Results for crystals that contain mercury: effective hole mass, minimum direct gap and entropy at 298 K

Below are effective hole mass, minimum direct gap and entropy at 298 K for 9 crystals that contain mercury. All numbers come from our own PBEsol calculations in Quantum ESPRESSO.

| crystal | structure | hole mass (mₑ) | minimum direct gap (eV) | entropy at 298 K (J/(K·mol of atoms)) |
|---|---|---|---|---|
| ZnHgS2 | P3m1 | 0.16 | 0.34 | 37.11 |
| ZnHgS2 | P-4m2 | 0.15 | 0.44 | 36.42 |
| MgHgS2 | R3m | 0.25 | 0.66 | 34.64 |
| Mg2HgS3 | P3m1 | 0.36 | 1.01 | 32.07 |
| MgHgS2 | P-4m2 | 0.34 | 1.04 | 34.99 |
| Al2HgTe4 | I-4 | 0.23 | 1.13 | 41.87 |
| Rb2HgO2 | I4/mmm | 2.13 | 2.24 | 39.72 |
| Cs2HgO2 | I4/mmm | 1.66 | 2.32 | 44.12 |
| MgHgO2 | R-3m | 1.30 | 2.38 | 23.11 |

Among these crystals, Cs2HgO2 shows the highest entropy at 298 K (44.12 J/(K·mol of atoms)), while MgHgO2 shows the lowest (23.11 J/(K·mol of atoms)). The entropy at 298 K does not follow the minimum direct gap in any clear way here. We split the table: 4 crystals contain magnesium and average 31.20 J/(K·mol of atoms) for the entropy at 298 K, the remaining ones 39.85 J/(K·mol of atoms).